Here are the density of states near the Fermi level, degree of spin polarisation near the Fermi level and maximum atomic spin moment of 15 crystals of space group F-43m, as obtained from PBEsol calculations with GPAW. The calculations do not produce the mean atomic mass. It is taken from the formula.

| crystal | mean atomic mass (u) | DOS within 0.2 eV of the Fermi level (states/eV per atom) | degree of spin polarisation (%) | max. spin moment of an atom (μB) |
|---|---|---|---|---|
| MnNiRhPb | 105.9 | 0.8 | 30.9 | 3.552 |
| MnInNiIr | 105.2 | 0.6 | 25.2 | 3.432 |
| TaCo4W | 100.1 | 1.6 | 12.3 | 0.225 |
| MnNiPtGe | 95.3 | 0.6 | 20.7 | 3.441 |
| LaCeCu4 | 88.9 | 1.6 | 10.3 | 0.395 |
| CoCuAgSn | 87.3 | 0.7 | 32.3 | 0.636 |
| MnNiRhSn | 83.8 | 0.7 | 31.7 | 3.489 |
| HfTiFe4 | 75.0 | 1.0 | 6.7 | 1.673 |
| MnNiAgGe | 73.5 | 0.5 | 3.1 | 3.517 |
| MnNiRhGe | 72.3 | 0.8 | 32.3 | 3.351 |
| MnNiRuGe | 71.8 | 0.8 | 32.0 | 3.202 |
| MnNiRhSi | 61.2 | 0.8 | 32.3 | 3.293 |
| SrCaTaRuO6 | 50.6 | 0.3 | 56.8 | 0.691 |
| SrCaNbFeO6 | 37.2 | 0.4 | 100.0 | 0.926 |
| TiCuPbH6 | 36.1 | 0.4 | 63.9 | 0.381 |

Of all entries, SrCaNbFeO6 has the highest degree of spin polarisation near the Fermi level (100.0 %), while the degree of spin polarisation near the Fermi level of MnNiAgGe is lowest (3.1 %). The degree of spin polarisation near the Fermi level and the mean atomic mass tend to move in opposite directions in this table. MnNiRhPb and MnNiAgGe go against this: the degree of spin polarisation near the Fermi level of MnNiRhPb is higher (30.9 % against 3.1 %), yet its mean atomic mass is higher (105.9 u against 73.5 u). The same happens with MnInNiIr and HfTiFe4. Although MnInNiIr has the higher degree of spin polarisation near the Fermi level, 25.2 % against 6.7 %, its mean atomic mass of 105.2 u is higher than that of HfTiFe4, which is 75.0 u.